Here we compare 16 crystals with the rock-salt structure by their longitudinal speed of sound, Debye temperature, elastic constant C44 and lattice parameter a. The values are not measured but calculated, with PET-OMAD-S in UPET 0.3.1.

\begin{tabular}{lrrrr}
\hline
crystal & longitudinal speed of sound (km/s) & elastic Debye temperature (K) & C44 (GPa) & a (Å) \\
\hline
SrSe & 4.046 & 255.17 & 18.98 & 6.20 \\
CaS & 6.554 & 453.19 & 32.52 & 5.63 \\
YAs & 5.142 & 338.75 & 34.47 & 5.75 \\
ZrB & 6.441 & 504.84 & 52.37 & 4.87 \\
SnAs & 3.962 & 240.62 & 20.55 & 5.71 \\
SrO & 5.641 & 425.73 & 51.05 & 5.12 \\
YSe & 4.246 & 235.10 & 4.93 & 5.69 \\
BaSe & 3.617 & 203.33 & 13.37 & 6.56 \\
TiN & 9.546 & 862.47 & 131.95 & 4.20 \\
CaTe & 4.128 & 251.51 & 18.88 & 6.29 \\
PbO & 3.592 & 246.76 & 30.44 & 5.18 \\
KH & 4.338 & 312.88 & 9.67 & 5.61 \\
InN & 5.988 & 487.05 & 122.01 & 4.65 \\
SrTe & 3.469 & 202.64 & 13.60 & 6.61 \\
CsH & 2.234 & 142.04 & 4.58 & 6.25 \\
SrS & 5.023 & 324.53 & 24.03 & 5.97 \\
\hline
\end{tabular}

On the whole, the Debye temperature is higher where the elastic constant C44 is higher, though the tendency is not without exceptions. Compare SnAs with KH. The elastic constant C44 of SnAs is 20.55 GPa, that of KH 9.67 GPa, and yet the Debye temperature of SnAs (240.62 K) is lower than that of KH (312.88 K). Another counter-example is provided by PbO and SrSe. Of the two, PbO has the higher elastic constant C44 (30.44 GPa against 18.98 GPa), but its Debye temperature (246.76 K) is lower than that of SrSe (255.17 K). No crystal in the table exceeds TiN in elastic constant C44, which reaches 131.95 GPa there, and none falls below CsH, at 4.58 GPa. In the series SrO 51.05 GPa, SrS 24.03 GPa, SrSe 18.98 GPa, SrTe 13.60 GPa, only one element changes, moving down its group, and the elastic constant C44 falls at each step.